## Calculated effective hole mass, mean nearest-neighbour distance and minimum direct gap for crystals that contain carbon

Below you will find 10 crystals that contain carbon with their effective hole mass, mean nearest-neighbour distance and minimum direct gap, all of them computed with PBEsol in CP2K 2026.2.

\begin{tabular}{lrrr}
\hline
crystal & hole mass (mₑ) & mean nearest-neighbour distance (Å) & minimum direct gap (eV) \\
\hline
CaHgC2O6 (R-3) & 1.8 & 1.51 & 2.9 \\
HfSi2C3 (P6\_3mc) & 0.5 & 1.93 & 0.9 \\
LiGaC (P6\_3/mmc) & 0.3 & 2.20 & 1.7 \\
LiBC (P6\_3/mmc) & 0.6 & 1.84 & 1.3 \\
CaZnC2O6 (R-3) & 2.1 & 1.49 & 5.0 \\
ZrSi2C3 (P6\_3mc) & 0.3 & 1.94 & 0.6 \\
ZnCO3 (R-3c) & 1.6 & 1.46 & 4.5 \\
LiC (Immm) & 1.8 & 1.72 & 3.4 \\
HfSiC2 (P3m1) & 1.1 & 1.94 & 1.4 \\
CaCO3 (R-3c) & 2.4 & 1.51 & 5.1 \\
\hline
\end{tabular}

If you separate the 3 crystals that contain calcium from the others, the mean effective hole mass comes to 2.1 mₑ for them and 0.9 mₑ for the rest. As a rule, a larger minimum direct gap goes with a larger effective hole mass in this table, with some exceptions. This does not hold for LiGaC and LiBC. Although LiGaC has a larger minimum direct gap, 1.7 eV against 1.3 eV, its effective hole mass of 0.3 mₑ is smaller than the 0.6 mₑ of LiBC.